Set: 10 crystals that contain tantalum. Quantities: Young's modulus, Fermi velocity and Poisson's ratio. Source: r2SCAN calculations in GPAW.

| crystal | Young's modulus (GPa) | mean Fermi velocity (×10⁵ m/s) | Poisson's ratio |
|---|---|---|---|
| TaNb (CsCl type) | 137.6 | 5.8 | 0.379 |
| LiTaRu2 (Heusler) | 186.8 | 4.3 | 0.345 |
| TaNbSi2 (P4/mmm) | 192.7 | 5.9 | 0.302 |
| TaW (Cmmm) | 205.8 | 6.5 | 0.364 |
| TaW (Imma) | 240.0 | 5.7 | 0.341 |
| TaSi (Cmmm) | 251.3 | 8.8 | 0.277 |
| TaS (I4_1md) | 262.1 | 5.4 | 0.290 |
| TaB (rock salt) | 412.0 | 6.3 | 0.236 |
| TaIr3 (Cu3Au type) | 544.1 | 6.5 | 0.233 |
| TaC (rock salt) | 560.7 | 10.0 | 0.222 |

A higher Young's modulus usually goes with a lower Poisson's ratio in this table. Compare TaW (Cmmm) and LiTaRu2. TaW (Cmmm) has the higher Young's modulus, 205.8 GPa against 186.8 GPa. Its Poisson's ratio, 0.364, is still higher than the 0.345 of LiTaRu2. The Poisson's ratio is highest for TaNb and lowest for TaC. The two values are 0.379 and 0.222.